What follows are the calculated density and minimum direct gap of 12 crystals that contain oxygen. The method was r2SCAN, and the program was VASP. Unlike the other columns, the mean atomic mass is not a calculated value. It is read off the formula.

\begin{tabular}{lrrrr}
\hline
crystal & structure & density (g/cm³) & mean atomic mass (u) & minimum direct gap (eV) \\
\hline
CsKPbH6O6 & R3 & 4.426 & 32 & 2.720 \\
TiSnO4 & Pnc2 & 5.723 & 38 & 3.494 \\
Ge3SnO8 & P2/m & 6.417 & 39 & 2.007 \\
ZrGe2SnO6 & Pm & 5.441 & 45 & 3.236 \\
LaLuSc2O6 & I-42m & 6.540 & 50 & 3.883 \\
SrZr2PbO6 & P4/mmm & 6.633 & 57 & 3.594 \\
Zr3SnPb2O9 & P4/mmm & 7.323 & 63 & 2.542 \\
CdSnO2 & I4mm & 6.068 & 66 & 1.132 \\
Sr2TaBiO6 & Pmm2 & 6.524 & 66 & 2.524 \\
TaAgO3 & Fd-3m & 7.883 & 67 & 1.914 \\
HfTiPb2O6 & P4/mmm & 9.309 & 74 & 2.019 \\
SrHfO2 & R3m & 6.671 & 75 & 0.760 \\
\hline
\end{tabular}

HfTiPb2O6 has the highest density in the table. The lowest belongs to CsKPbH6O6. Crystals with a higher density tend to have a higher mean atomic mass as well. The tendency does not hold for LaLuSc2O6 and CdSnO2. Of the two, LaLuSc2O6 has the higher density, at 6.540 g/cm³ compared with 6.068 g/cm³. But its mean atomic mass of 50 u is lower than the 66 u of CdSnO2. The atoms of CdSnO2 are heavier than those of LaLuSc2O6, yet CdSnO2 is the less dense of the two. The reason is space. Each atom in CdSnO2 takes up 18.0 Å³, against 12.7 Å³ in LaLuSc2O6. Density is mean atomic mass divided by volume per atom, so the extra room outweighs the extra mass. The density barely separates SrZr2PbO6 (6.633 g/cm³) from SrHfO2 (6.671 g/cm³). The mean atomic mass does, at 57 u and 75 u.